For 15 crystals of space group P-4m2 we calculated the formation energy, maximum atomic spin moment and density of states near the Fermi level with PBEsol, running SIESTA, and the results are summarised below. The mean atomic mass is not a calculated result but follows from the formula.

```
crystal,formation energy (eV/atom),max. spin moment of an atom (μB),DOS within 0.2 eV of the Fermi level (states/eV per atom),mean atomic mass (u)
Hf2CoPt3Si4,-0.7894,0.3,0.577,111
LiNiO2,-1.1068,0.4,0.602,24
AlRuN2,-0.5469,0.4,0.637,39
Y2Co2S3O3,-1.6642,0.5,0.648,44
TiAl3Co3W,-0.2004,0.8,1.005,61
Ti2MnAl2FePt2,-0.7243,1.2,0.259,81
HfVS4,-1.0155,1.4,0.527,60
Y2Fe2S3O3,-1.7359,1.9,0.657,43
RbScFeN2,-0.7436,2.2,0.706,43
Fe2Co3Ni3,-0.0421,2.7,0.760,58
Fe2Co3Pt3,-0.1153,2.9,0.826,109
Fe2Co3Pd3,0.0162,3.0,0.739,76
MnFe3CoPd3,0.0133,3.8,0.640,75
MnCoPd3Pt3,-0.1278,3.9,1.260,127
MnCoCu3Pd3,-0.0115,4.0,1.115,78
```

The formation energy generally follows the maximum atomic spin moment: where one is larger, the other is usually higher. The tendency does not hold for Y2Fe2S3O3 against AlRuN2: the maximum atomic spin moment is larger for Y2Fe2S3O3 (1.9 μB against 0.4 μB), whereas its formation energy is lower (-1.7359 eV/atom against -0.5469 eV/atom). The 4 crystals that contain palladium have a mean maximum atomic spin moment of 3.7 μB, against 1.3 μB for the rest.